We calculated the effective electron mass and elastic constant C33 of 14 crystals that contain indium. The method was PBEsol, and the program was Quantum ESPRESSO. The calculations say nothing about whether each crystal can be made. Some of them exist only on paper.

| crystal | structure | electron mass (mₑ) | C33 (GPa) |
|---|---|---|---|
| Na2InH4ClO4 | P4/nmm | 0.46 | 38.82 |
| In2Te5 | I4/m | 0.30 | 54.34 |
| Al2InSb2As | I-4m2 | 0.05 | 77.23 |
| YInS2 | R3m | 0.39 | 90.86 |
| AlIn2AsP2 | P3m1 | 0.07 | 129.81 |
| Al3In2As3P2 | R3m | 0.09 | 135.47 |
| GaInP2 | R3m | 0.08 | 149.43 |
| AlGaInP3 | P3m1 | 0.13 | 156.94 |
| InBN2 | I-42d | 0.32 | 249.67 |
| AlInO3 | R3c | 0.29 | 254.89 |
| GaInN2 | P3m1 | 0.05 | 309.35 |
| Sc2AlInN4 | I4/mmm | 0.29 | 368.04 |
| ScAlIn2N4 | R3m | 0.38 | 412.89 |
| GaInN2 | R-3m | 0.28 | 417.46 |

Group the crystals that contain arsenic. There are 3 of them, with a mean effective electron mass of 0.07 mₑ. The others average 0.27 mₑ. We see no clear link between the effective electron mass and the elastic constant C33 in these data.